Computed density and volume per atom for a set of crystals of space group Cmmm

This table gives calculated density and volume per atom for 7 crystals of space group Cmmm. The method is r2SCAN, and the program is VASP 6.6.1. The mean atomic mass in the table follows from the formula alone and needs no calculation.

```json
[
  {"crystal": "AlMoO4", "density (g/cm³)": 5.2, "mean atomic mass (u)": 31.2, "volume per atom (Å³)": 9.9},
  {"crystal": "Al3Ni", "density (g/cm³)": 4.2, "mean atomic mass (u)": 34.9, "volume per atom (Å³)": 13.8},
  {"crystal": "TiSiO4", "density (g/cm³)": 4.3, "mean atomic mass (u)": 23.3, "volume per atom (Å³)": 9.1},
  {"crystal": "InAu3BiSb", "density (g/cm³)": 12.0, "mean atomic mass (u)": 172.7, "volume per atom (Å³)": 23.9},
  {"crystal": "Zr3HfSe8", "density (g/cm³)": 6.4, "mean atomic mass (u)": 90.3, "volume per atom (Å³)": 23.6},
  {"crystal": "Y2Sc5InN8", "density (g/cm³)": 5.2, "mean atomic mass (u)": 39.3, "volume per atom (Å³)": 12.5},
  {"crystal": "Ca3CdO4", "density (g/cm³)": 4.5, "mean atomic mass (u)": 37.1, "volume per atom (Å³)": 13.7}
]
```

The mean atomic mass and the density tend to rise together: a higher mean atomic mass usually comes with a higher density. The tendency does not hold for Ca3CdO4 and AlMoO4. The mean atomic mass of Ca3CdO4 is higher (37.1 u against 31.2 u), but its density is lower (4.5 g/cm³ against 5.2 g/cm³). Why is Ca3CdO4 the less dense crystal despite its heavier atoms? Its atoms take up more room, 13.7 Å³ per atom compared with 9.9 Å³ for AlMoO4. Since density is mean atomic mass divided by volume per atom, this accounts for the difference. InAu3BiSb has the highest density in the table, 12.0 g/cm³, and Al3Ni has the lowest, at 4.2 g/cm³.